Comparison of band gap, refractive index and birefringence across crystals that contain tantalum

Calculations with PBEsol in VASP 6.6.1 gave the band gap, refractive index and birefringence of the 10 crystals that contain tantalum shown below.

```json
[
  {"crystal": "Na2TaNbO6", "structure": "R3", "band gap (eV)": 2.60, "long-wavelength refractive index": 2.326, "birefringence, extraordinary less ordinary index": -0.0198},
  {"crystal": "KCaZrTaO6", "structure": "F-43m", "band gap (eV)": 2.69, "long-wavelength refractive index": 2.216, "birefringence, extraordinary less ordinary index": 0.0000},
  {"crystal": "Ba2YTaO6", "structure": "Fm-3m", "band gap (eV)": 3.37, "long-wavelength refractive index": 2.166, "birefringence, extraordinary less ordinary index": 0.0000},
  {"crystal": "Li2MgTa2O7", "structure": "I4/mmm", "band gap (eV)": 2.11, "long-wavelength refractive index": 2.153, "birefringence, extraordinary less ordinary index": -0.0832},
  {"crystal": "SrCaTaGaO6", "structure": "I-4", "band gap (eV)": 4.24, "long-wavelength refractive index": 2.139, "birefringence, extraordinary less ordinary index": 0.0275},
  {"crystal": "TaAlO4", "structure": "I-4m2", "band gap (eV)": 2.28, "long-wavelength refractive index": 2.113, "birefringence, extraordinary less ordinary index": 0.0021},
  {"crystal": "Sr2TaAlO6", "structure": "I4/m", "band gap (eV)": 3.59, "long-wavelength refractive index": 2.099, "birefringence, extraordinary less ordinary index": 0.0002},
  {"crystal": "TaPO5", "structure": "P4/nmm", "band gap (eV)": 3.71, "long-wavelength refractive index": 2.026, "birefringence, extraordinary less ordinary index": 0.0785},
  {"crystal": "Cs3TaO8", "structure": "I-42m", "band gap (eV)": 3.20, "long-wavelength refractive index": 1.727, "birefringence, extraordinary less ordinary index": 0.0104},
  {"crystal": "RbK2TaO8", "structure": "I-4", "band gap (eV)": 3.16, "long-wavelength refractive index": 1.663, "birefringence, extraordinary less ordinary index": 0.0072}
]
```

Where the birefringence is higher, the refractive index is mostly lower. An exception is KCaZrTaO6. With a higher birefringence than Li2MgTa2O7 (0.0000 and -0.0832), it has the higher refractive index (2.216 and 2.153). No crystal in the table exceeds the refractive index of Na2TaNbO6, which is 2.326. None falls below that of RbK2TaO8, which is 1.663.